## Computed values for crystals that contain chlorine: Young's modulus, Poisson's ratio and mean nearest-neighbour distance

Using VASP with r2SCAN+rVV10, the Young's modulus, Poisson's ratio and mean nearest-neighbour distance were calculated for 7 crystals that contain chlorine, and the results are gathered in the table.

\begin{tabular}{lrrrr}
\hline
crystal & structure & Young's modulus (GPa) & Poisson's ratio & mean nearest-neighbour distance (Å) \\
\hline
CsCdCl3 & cubic perovskite & 47.72 & 0.295 & 2.828 \\
RbCdCl3 & cubic perovskite & 43.95 & 0.310 & 2.806 \\
KCdCl3 & cubic perovskite & 40.98 & 0.323 & 2.795 \\
CoCl2 & CdI2 type & 37.62 & 0.289 & 2.426 \\
CoCl2 & R-3m & 37.07 & 0.294 & 2.426 \\
BeBrCl & Ima2 & 20.16 & 0.241 & 2.082 \\
BeCl2 & Ibam & 21.57 & 0.244 & 2.028 \\
\hline
\end{tabular}

At one end of the range sits CsCdCl3, with a mean nearest-neighbour distance of 2.828 Å. At the other end is BeCl2, with 2.028 Å. Looking down the table, the crystals with a larger mean nearest-neighbour distance mostly show a higher Young's modulus as well. Still, there are departures from the trend, such as BeBrCl and BeCl2. Here BeBrCl has the larger mean nearest-neighbour distance, at 2.082 Å against 2.028 Å, while its Young's modulus is lower, at 20.16 GPa against 21.57 GPa.